We report the distance to the site's neighbours, substitution energy and change in volume per atom of 14 point defects in crystals that contain tungsten. All values were obtained from rVV10 calculations performed with the unnamed plane-wave code.

```
crystal     crystal structure                                                                defect  mean distance to neighbours (Å)  substitution energy (eV)  change in volume (%)
W2Mo2TeS7                P3m1                                             N-doped, cell of 36 atoms                           2.0321                      1.87                -1.001
WMoTe2S2                P-6m2  Cr-doped, −1.6% biaxial strain in the (0001) plane, cell of 24 atoms                           2.3957                      0.91                -0.527
W3MoSe8                 P-6m2                                             P-doped, cell of 48 atoms                           2.4320                      1.02                -0.471
NbW3Se8                 P-6m2                                             S-doped, cell of 36 atoms                           2.4491                     -0.60                -0.414
NbWSe4                  P-6m2                                             V-doped, cell of 24 atoms                           2.5457                     -0.34                 0.042
WMoS4                   P-6m2                                            As-doped, cell of 24 atoms                           2.5697                      2.14                 0.263
WMo3Te4S4                P3m1                                            Re-doped, cell of 36 atoms                           2.5861                      1.46                -0.076
W2TeSe3                  Imm2                                            Ta-doped, cell of 24 atoms                           2.6126                     -0.90                 0.532
WSe2                 P6_3/mmc                                            Ir-doped, cell of 24 atoms                           2.6171                      2.56                 0.688
WMo3Te6Se2               P3m1                                             V-doped, cell of 36 atoms                           2.6311                     -0.19                -0.377
WMoSn2S8                 Pmm2                                            Sb-doped, cell of 24 atoms                           2.7479                      0.36                 0.313
WS2                  P6_3/mmc                                            Ge-doped, cell of 24 atoms                           2.7748                      3.46                 0.829
WMo2Te4Se2              P-6m2                                            Bi-doped, cell of 36 atoms                           2.9153                      1.27                 0.083
W3MoTe4Se4                 Pm                                            Sb-doped, cell of 24 atoms                           3.0088                      2.05                 2.638
```

A larger change in volume per atom is, for the most part, accompanied by a larger distance to the site's neighbours. A counterexample is given by As-doped WMoS4 and V-doped WMo3Te6Se2. With a change in volume per atom of 0.263 %, As-doped WMoS4 exceeds V-doped WMo3Te6Se2 (-0.377 %) in this respect, but its distance to the site's neighbours, 2.5697 Å, is smaller than the 2.6311 Å found for V-doped WMo3Te6Se2. The largest distance to the site's neighbours in the table, 3.0088 Å, belongs to Sb-doped W3MoTe4Se4, and the smallest, 2.0321 Å, to N-doped W2Mo2TeS7. Defect energies are reported for neutral defects, with atoms exchanged against the pure elements.